# Effective electron mass and band gap for a set of crystals that contain phosphorus

The table below lists the effective electron mass and band gap of 10 crystals that contain phosphorus. I calculate all values with optB88-vdW in CP2K.

\begin{tabular}{lrr}
\hline
crystal & electron mass (mₑ) & band gap (eV) \\
\hline
AlIn2AsP2 (Cm) & 0.06 & 0.584 \\
Al3In2As3P2 (R3m) & 0.07 & 0.636 \\
ZnGeP2 (I-42d) & 0.08 & 1.006 \\
Al5Ga2As6P (Cm) & 0.09 & 1.321 \\
Al6Sb3As2P (Cm) & 0.11 & 0.464 \\
AlGa4P5 (I-4m2) & 0.13 & 1.571 \\
Al8AsP7 (R3) & 0.15 & 0.949 \\
Al4As3P (P-43m) & 0.32 & 1.613 \\
AlB7P8 (Pmm2) & 0.34 & 0.491 \\
Al7Sb2P5 (R3m) & 0.35 & 0.405 \\
\hline
\end{tabular}

The band gap ranges from 0.405 eV for Al7Sb2P5 up to 1.613 eV for Al4As3P. In this table, the band gap does not follow the effective electron mass in any clear way.